UPET 0.3.1 was used with PET-OMAD-S to calculate elastic constant C33, density and transverse speed of sound. The calculations cover 14 crystals of three elements. The table below gives the results.

| crystal | C33 (GPa) | density (g/cm³) | transverse speed of sound (km/s) |
|---|---|---|---|
| Ta2VN3 (P-6m2) | 743.06 | 12.644 | 4.1 |
| HfNb2N3 (P4/mmm) | 564.58 | 10.385 | 3.8 |
| TiNbC2 (I4_1/amd) | 534.15 | 6.532 | 4.9 |
| HfW2N3 (P-3m1) | 453.30 | 15.648 | 2.8 |
| In2Pt8P (P4/mmm) | 290.11 | 17.558 | 1.8 |
| LuPd2Si2 (I4/mmm) | 209.78 | 9.043 | 2.2 |
| Ti3Ta2Al11 (P4mm) | 204.65 | 5.339 | 3.7 |
| TiAlCu2 (P4mm) | 131.94 | 6.251 | 2.4 |
| AlInSe3 (P6_3/mmc) | 124.37 | 5.239 | 2.0 |
| BaSiGe (R3m) | 113.45 | 4.791 | 2.5 |
| MgGeSe3 (R-3) | 84.41 | 5.003 | 2.1 |
| Mg4AlSb (R-3m) | 76.33 | 2.739 | 3.0 |
| LiBi6Se8 (R-3) | 69.46 | 7.777 | 1.3 |
| CdPtF6 (R-3) | 59.89 | 6.263 | 1.5 |

The transverse speed of sound and the elastic constant C33 mostly rise together. Where the transverse speed of sound is higher, the elastic constant C33 is usually higher too. Mg4AlSb and In2Pt8P are an example of an exception. Although the transverse speed of sound of Mg4AlSb is higher, at 3.0 km/s against 1.8 km/s, its elastic constant C33 is lower, at 76.33 GPa against 290.11 GPa.